The maximum atomic spin moment, density of states near the Fermi level and degree of spin polarisation near the Fermi level of 11 crystals of space group Pmmm that contain platinum were calculated with r2SCAN, using VASP, and are collected in the table. The crystal structures had previously been relaxed with PBE. The mean atomic mass needs no calculation beyond the formula itself.

```
crystal	max. spin moment of an atom (μB)	DOS within 0.2 eV of the Fermi level (states/eV per atom)	mean atomic mass (u)	degree of spin polarisation (%)
FeNiPdPt	3.5	0.625	104.01	59.2
Fe3Ni3Pt2	3.2	0.505	91.72	46.8
Ni5Pt	0.8	1.236	81.42	73.1
TiAlCoPt	1.5	0.432	82.22	65.2
CoNiPt2	2.2	0.964	126.95	66.0
MnNiPdPt	4.0	0.590	103.78	36.6
FeNi2Pt	3.2	0.778	92.08	59.0
MnFePt2	3.9	0.518	125.24	45.0
MnCoNiPt	3.8	0.551	91.91	33.3
FeNiAuPt	3.4	0.651	126.65	68.1
LiFeNiPt	3.3	0.556	79.14	53.7
```

The largest maximum atomic spin moment belongs to MnNiPdPt (4.0 μB) and the smallest to Ni5Pt (0.8 μB). On the whole, the degree of spin polarisation near the Fermi level is lower where the maximum atomic spin moment is larger. The tendency does not hold for FeNiPdPt and Fe3Ni3Pt2. Although FeNiPdPt has the larger maximum atomic spin moment of the two (3.5 μB, 3.2 μB), its degree of spin polarisation near the Fermi level of 59.2 % is higher than the 46.8 % of Fe3Ni3Pt2. The tendency also fails for FeNiAuPt and FeNi2Pt. Although FeNiAuPt has the larger maximum atomic spin moment of the two (3.4 μB, against 3.2 μB for FeNi2Pt), its degree of spin polarisation near the Fermi level is higher: 68.1 % as opposed to 59.0 %. For the 3 crystals that contain manganese, the mean maximum atomic spin moment is 3.9 μB. The remaining crystals give 2.6 μB.